## Surface energy and mean nearest-neighbour distance of films with (11-20) faces

The following table gathers 9 films with (11-20) faces. For each of them, the surface energy and mean nearest-neighbour distance were obtained by calculation with rigid-ion Morse in LAMMPS.

```
crystal         crystal structure    film  surface energy (J/m²)  mean nearest-neighbour distance (Å)
SrCa3O4(11-20)               R-3m   3.4 Å                   1.26                               2.3092
MgZn3O4(11-20)               P3m1   6.4 Å                   1.27                               1.9292
MgTiO3(11-20)                 R-3  10.1 Å                   1.77                               1.8936
Sc2O3(11-20)                  R-3   8.1 Å                   1.60                               2.0467
Mg3ZnO4(11-20)               P3m1   6.4 Å                   1.25                               1.9403
BaSrO2(11-20)                R-3m   7.6 Å                   1.01                               2.5628
ZnSnO3(11-20)                 R3c   5.4 Å                   1.86                               1.9565
MgO(11-20)               P6_3/mmc   5.2 Å                   1.17                               2.0049
Al2O3(11-20)                  R3m   6.0 Å                   2.31                               1.7404
```

- The surface energy spans a range from 1.01 J/m² for BaSrO2(11-20) up to 2.31 J/m² for Al2O3(11-20).
- Crystals with a higher surface energy tend to have a smaller mean nearest-neighbour distance, though the rule is not without exceptions.
- The tendency does not hold for Sc2O3(11-20) and Mg3ZnO4(11-20). Here the crystal with the higher surface energy, Sc2O3(11-20) (1.60 J/m² against 1.25 J/m²), has the larger mean nearest-neighbour distance: 2.0467 Å against 1.9403 Å.